Below are 9 films with (001) faces. Their density of states near the Fermi level and work function were computed at the PBEsol level with VASP 6.6.1.

| crystal | crystal structure | film | DOS within 0.2 eV of the Fermi level (states/eV per atom) | work function (eV) |
|---|---|---|---|---|
| Ta2N3(001) | Pnma | 8.1 Å | 0.218 | 4.53 |
| Zn2Al3(001) | C2/m | 11.9 Å | 0.381 | 4.26 |
| TaW6(001) | C2/m | 21.0 Å | 0.495 | 4.15 |
| LaNiBN(001) | P4/nmm | 14.7 Å | 0.516 | 2.18 |
| Ta3Si4Ge2(001) | – | 13 Å, Si at the surface | 0.610 | 4.27 |
| Nb5Te4(001) | I4/m | 7.3 Å | 0.619 | 4.19 |
| Hf3C2N(001) | Immm | 4.9 Å | 0.630 | 3.82 |
| WMo2(001) | I4/mmm | 14.1 Å | 0.803 | 3.98 |
| NiSnTe2(001) | – | 13 Å, Ni at the surface | 0.810 | 4.63 |

Plotting the work function against the density of states near the Fermi level would give a scattered picture. In this table the two show no clear connection. The mean density of states near the Fermi level depends on the group. It is 0.441 states/eV per atom for the 3 crystals that contain tantalum. It is 0.627 states/eV per atom for those that do not.